### Distance to the site's neighbours and change in volume per atom for point defects in crystals that contain aluminium

The table lists distance to the site's neighbours and change in volume per atom for 8 point defects in crystals that contain aluminium, calculated with PET-OMat-S in UPET 0.3.1.

| crystal | crystal structure | defect | mean distance to neighbours (Å) | change in volume (%) |
|---|---|---|---|---|
| VMn2Al | Heusler | 25% Ga | 2.522 | 0.042 |
| TiNbAl2Ru4 | P4/mmm | Ga-doped, cell of 32 atoms | 2.659 | 0.098 |
| Al4CuPt | I422 | Cd-doped, cell of 24 atoms | 3.078 | 1.418 |
| AlCuPt2 | P4/mmm | 12.5% Si | 2.701 | -0.198 |
| GaAl3N4 | P-43m | C-doped, cell of 32 atoms | 1.942 | 1.277 |
| Al3NiPt | P3m1 | Ir-doped, cell of 30 atoms | 2.628 | -0.149 |
| Cr3AlFe3As | P-6m2 | 16.7% Mn | 2.612 | 1.125 |
| ZnAl | WC type | Ag-doped, cell of 36 atoms | 2.858 | 0.060 |

The distance to the site's neighbours is largest for Cd-doped Al4CuPt, at 3.078 Å, and smallest for C-doped GaAl3N4, at 1.942 Å. In this table, distance to the site's neighbours and change in volume per atom show no clear relation. Averaged over the 3 crystals that contain platinum, the distance to the site's neighbours is 2.802 Å. Over the remaining crystals it is 2.519 Å.